# Computed values of minimum direct gap, ionisation energy and mean nearest-neighbour distance for sheets that contain zirconium

Calculated values of the minimum direct gap, ionisation energy and mean nearest-neighbour distance are given below for 6 sheets that contain zirconium. They were obtained with rev-vdW-DF2, using VASP 6.6.1.

```
crystal           form  minimum direct gap (eV)  ionisation energy (eV)  mean nearest-neighbour distance (Å)
ZrNCl         2 layers                    2.129                     6.8                                2.340
ZrS2          3 layers                    1.604                     6.5                                2.566
ZrSn2S6   single layer                    1.315                     6.8                                2.574
ZrSeS         2 layers                    1.177                     6.0                                2.608
ZrHf2Se6      2 layers                    0.488                     5.7                                2.675
ZrHfSe4   single layer                    0.465                     5.7                                2.676
```

Arranged by the mean nearest-neighbour distance, the crystals appear in precisely the reverse of the order obtained by arranging them by the minimum direct gap.